Here we turn to 7 sheets that contain sulfur. Their electron affinity and band gap, as calculated with PBEsol+SOC in VASP 6.6.1, are listed in the table that follows. Before these calculations were made, the crystal structures had been relaxed with a different method, PBEsol.

| crystal | electron affinity (eV) | band gap (eV) |
|---|---|---|
| HfSnS4 | 6.248 | 0.221 |
| SnSeS | 5.315 | 0.822 |
| Al2SeS | 4.075 | 1.979 |
| ZrSeS | 5.359 | 0.343 |
| WS2 | 3.840 | 1.657 |
| HfSeS | 5.215 | 0.399 |
| W3Te2S4 | 3.573 | 1.265 |

In the table, HfSnS4 has the largest electron affinity and W3Te2S4 the smallest, with values of 6.248 eV and 3.573 eV respectively. In most cases, a crystal with a larger electron affinity has a smaller band gap, though this should be read as a tendency rather than a strict rule. The tendency does not hold for Al2SeS and W3Te2S4. With a larger electron affinity (4.075 eV against 3.573 eV), Al2SeS still has a larger band gap (1.979 eV against 1.265 eV).